## Results for crystals of space group P3m1 that contain sulfur: densities of states near the Fermi level

The following table gives the densities of states near the Fermi level of 17 crystals of space group P3m1 that contain sulfur, as calculated in SIESTA 5.4.2 with LDA. Structural relaxation was done in advance with PBE+D3(BJ), and these calculations start from the relaxed structures. The mean atomic mass column follows from the chemical formula and does not depend on the calculations.

| crystal | mean atomic mass (u) | DOS within 0.2 eV of the Fermi level (states/eV per atom) |
|---|---|---|
| PtWTeS3 | 100.5 | 0.531 |
| TaMoSe3S | 91.0 | 0.446 |
| VSnSe2S2 | 65.3 | 0.415 |
| HfTaSeS3 | 89.1 | 0.375 |
| Hf3TeSe4S | 112.3 | 0.139 |
| TiMo2SeS5 | 53.2 | 0.207 |
| NbReSe2S2 | 83.5 | 0.766 |
| TaWSeS3 | 90.0 | 0.431 |
| InAuS2 | 94.0 | 0.176 |
| TaMoSeS3 | 75.3 | 0.437 |
| TaMoSe2S2 | 83.2 | 0.439 |
| Zr3TeSe4S | 83.2 | 0.159 |
| HfVSe3S | 83.1 | 0.354 |
| NbMoSeS3 | 60.7 | 0.453 |
| ReSnSe3S | 95.6 | 0.560 |
| AuBiS2 | 117.5 | 0.253 |
| Hf2TeSeS2 | 104.6 | 0.188 |

The mean atomic mass does not follow the density of states near the Fermi level in any clear way across this set.